Results for crystals of space group Cmcm: mean nearest-neighbour distance and density

Using UPET and PET-OMat-S, we obtained the mean nearest-neighbour distance and density of 9 crystals of space group Cmcm, listed in the table that follows. We include the mean atomic mass for reference. It is obtained from the formula, not computed.

| crystal | mean nearest-neighbour distance (Å) | density (g/cm³) | mean atomic mass (u) |
|---|---|---|---|
| MgCdHF3 | 1.925 | 4.12 | 32.5 |
| SrHfO3 | 2.194 | 7.51 | 62.8 |
| Ta2NbC3 | 2.231 | 12.03 | 81.8 |
| Si3Ge | 2.385 | 3.08 | 39.2 |
| FeSb | 2.568 | 8.44 | 88.8 |
| SrIn2Pt | 2.901 | 8.45 | 128.1 |
| GdPd | 2.958 | 9.34 | 131.8 |
| LaAl | 2.974 | 4.68 | 82.9 |
| CaSn | 3.101 | 4.28 | 79.4 |

As a rule, though not a strict one, the mean atomic mass increases along with the density. Compare Ta2NbC3 and FeSb. Ta2NbC3 has the higher density, 12.03 g/cm³ against 8.44 g/cm³, yet the mean atomic mass of Ta2NbC3, at 81.8 u, is lower than the 88.8 u of FeSb.

What makes FeSb less dense than Ta2NbC3, even with its heavier atoms, is the space each atom takes up: 17.48 Å³, against 11.30 Å³. Of all the entries, Ta2NbC3 reaches the highest density (12.03 g/cm³), while Si3Ge has the lowest density (3.08 g/cm³).